Listed below are 13 crystals that contain gallium, each with its mean nearest-neighbour distance, effective electron mass and effective hole mass as calculated with revTPSS in VASP 6.6.1.

| crystal | structure | mean nearest-neighbour distance (Å) | electron mass (mₑ) | hole mass (mₑ) |
|---|---|---|---|---|
| Al2Ga2InSb5 | Cm | 2.68 | 0.044 | 0.1 |
| Al2Ga2InAs5 | Cm | 2.47 | 0.066 | 0.2 |
| GaAlAs2 | R3m | 2.46 | 0.075 | 0.2 |
| GaIn3S6 | R3 | 2.51 | 0.079 | 0.7 |
| Ga3InSbP3 | Cm | 2.41 | 0.081 | 0.1 |
| Ga6In2SbAsP6 | P1 | 2.40 | 0.081 | 0.1 |
| GaInP2 | P-4m2 | 2.43 | 0.087 | 0.2 |
| GaAlN2 | P3m1 | 1.92 | 0.223 | 0.6 |
| Sc2GaN3 | I4/mmm | 2.17 | 0.248 | 0.3 |
| Ga3In3WO12 | R3 | 1.96 | 0.254 | 5.5 |
| GaP | zinc blende | 2.36 | 0.302 | 0.2 |
| GaAlP2 | R3m | 2.37 | 0.336 | 0.3 |
| ScAlGa2O6 | R3 | 1.93 | 0.347 | 2.1 |

Broadly, the effective electron mass and the mean nearest-neighbour distance move in opposite directions, with some exceptions. Against this tendency, GaAlP2 has a larger effective electron mass than GaAlN2 (0.336 mₑ against 0.223 mₑ) but a larger mean nearest-neighbour distance (2.37 Å against 1.92 Å). The mean nearest-neighbour distance ranges from 1.92 Å for GaAlN2 to 2.68 Å for Al2Ga2InSb5.